### Bromine-doped crystals: distance to the site's neighbours and change in volume per atom

This table gives calculated values of the distance to the site's neighbours and change in volume per atom for 11 bromine-doped crystals. The calculations used PET-OMat-S as implemented in UPET 0.3.1.

| crystal | crystal structure | defect | mean distance to neighbours (Å) | change in volume (%) |
|---|---|---|---|---|
| CdHg5SeS5 | P3m1 | Br-doped, cell of 36 atoms | 3.0404 | 1.85 |
| Nb3Se4 | P6_3/m | Br-doped, cell of 42 atoms | 2.8261 | 0.82 |
| ZnCd5Se2S4 | Cm | Br-doped, cell of 24 atoms | 2.8847 | 2.92 |
| MgCdSeS | Pmm2 | Br-doped, cell of 32 atoms | 2.8495 | 1.08 |
| SrClF | P4/nmm | Br-doped, cell of 24 atoms | 3.3557 | 1.38 |
| Cu2AgPS4 | Pmn2_1 | Br-doped, cell of 32 atoms | 2.6557 | 2.75 |
| NiO | rock salt | Br-doped, cell of 32 atoms | 2.3563 | 5.61 |
| LiI | wurtzite | Br-doped, cell of 36 atoms | 2.5954 | -1.42 |
| MgCdS2 | R3m | Br-doped, cell of 28 atoms | 2.8287 | 2.30 |
| In2FeS4 | spinel | Br-doped, cell of 28 atoms | 2.5238 | 1.76 |
| CdHg2Te2Se | P3m1 | Br-doped, cell of 24 atoms | 3.1109 | 2.55 |

The distance to the site's neighbours ranges from 2.3563 Å for Br-doped NiO to 3.3557 Å for Br-doped SrClF. No consistent pattern links the change in volume per atom to the distance to the site's neighbours in these data.